The following 6 crystals with the cubic perovskite structure that contain oxygen are listed with their density, minimum direct gap and mean nearest-neighbour distance, as calculated in GPAW 26.7.0 with SCAN. Unlike the other values, the mean atomic mass is not computed. It is derived from the formula.

| crystal | mean atomic mass (u) | density (g/cm³) | minimum direct gap (eV) | mean nearest-neighbour distance (Å) |
|---|---|---|---|---|
| KTaO3 | 53.6 | 7.040 | 3.24 | 2.1569 |
| HfPbO3 | 86.7 | 10.279 | 2.78 | 2.2320 |
| KNbO3 | 36.0 | 4.734 | 2.74 | 2.1560 |
| HfSnO3 | 69.0 | 8.245 | 2.12 | 2.2263 |
| HfGeO3 | 59.8 | 7.360 | 2.10 | 2.2043 |
| PbTiO3 | 60.6 | 8.264 | 2.03 | 2.1301 |

Of the crystals listed, HfPbO3 has the largest mean nearest-neighbour distance and PbTiO3 the smallest. The table shows a tendency toward a larger mean nearest-neighbour distance in crystals with a higher mean atomic mass. PbTiO3 and KTaO3 depart from this. The mean atomic mass of PbTiO3 is higher (60.6 u against 53.6 u), but its mean nearest-neighbour distance is smaller (2.1301 Å against 2.1569 Å).